The work function, density of states near the Fermi level and mean nearest-neighbour distance of 13 films that contain titanium are listed below. They were computed with VASP, using PBEsol.

| crystal | crystal structure | film | work function (eV) | DOS within 0.2 eV of the Fermi level (states/eV per atom) | mean nearest-neighbour distance (Å) |
|---|---|---|---|---|---|
| TiC(001) | rock salt | 12.9 Å | 4.61 | 0.14 | 2.1085 |
| Ti3Ni2Si10(001) | – | 11 Å, Ni at the surface | 4.43 | 0.44 | 2.4056 |
| TiWO4(100) | I-4m2 | 5.9 Å | 4.20 | 0.45 | 1.8680 |
| TiRuO4(010) | Cmmm | 13.2 Å | 5.67 | 0.54 | 1.9065 |
| TiWN(11-20) | P3m1 | 7.5 Å | 3.67 | 0.67 | 2.0211 |
| TiSi(100) | – | 7 Å, Ti at the surface | 3.96 | 0.68 | 2.6147 |
| TiTaSi2(11-20) | P-6m2 | 4.4 Å | 3.59 | 0.91 | 2.5497 |
| TiNi3(111) | Cu3Au type | 8.2 Å | 5.01 | 0.93 | 2.4477 |
| Ti3AlGaGe(100) | – | 8 Å, Ge at the surface | 3.96 | 1.01 | 2.7505 |
| TiMo5(100) | P2/m | 5.5 Å | 3.94 | 1.18 | 2.5156 |
| Ti2Mo3(100) | C2/m | 6.3 Å | 3.43 | 1.28 | 2.5585 |
| TiCd(100) | P4/nmm | 7.2 Å | 3.76 | 1.33 | 2.7508 |
| Ti3Al2Ga(100) | C2/m | 4.2 Å | 4.14 | 1.47 | 2.6812 |

Most crystals with a larger mean nearest-neighbour distance also have a higher density of states near the Fermi level. The rule is not strict. TiSi(100) does not fit the pattern when set beside TiMo5(100). Its mean nearest-neighbour distance is larger (2.6147 Å against 2.5156 Å). Its density of states near the Fermi level is lower (0.68 states/eV per atom against 1.18 states/eV per atom). At the top of the range in mean nearest-neighbour distance stands TiCd(100), with 2.7508 Å. At the bottom stands TiWO4(100), with 1.8680 Å.